Density, effective electron mass and lattice parameter a of crystals of space group P3m1

For 6 crystals of space group P3m1 we calculated density, effective electron mass and lattice parameter a with RPBE, using GPAW, and collected the results in the table. Mean atomic masses are listed for reference. They follow from the formula alone.

| crystal | mean atomic mass (u) | density (g/cm³) | electron mass (mₑ) | a (Å) |
|---|---|---|---|---|
| Zn3TeSeS | 72.46 | 4.78 | 0.10 | 4.1446 |
| YInN2 | 57.94 | 5.51 | 0.13 | 3.7493 |
| ScInN2 | 46.95 | 5.01 | 0.20 | 3.5821 |
| Al3As2P | 43.63 | 3.13 | 0.34 | 4.0298 |
| Al5InP6 | 36.30 | 2.71 | 0.36 | 3.9737 |
| MgPbTeSe | 109.52 | 4.68 | 0.42 | 4.7565 |

For the effective electron mass, the two ends of the table are Zn3TeSeS at 0.10 mₑ and MgPbTeSe at 0.42 mₑ. Crystals with a higher density mostly have a smaller effective electron mass. An exception appears with YInN2 (density 5.51 g/cm³, effective electron mass 0.13 mₑ) and Zn3TeSeS (density 4.78 g/cm³, effective electron mass 0.10 mₑ): the crystal with the higher density, YInN2, has the larger effective electron mass.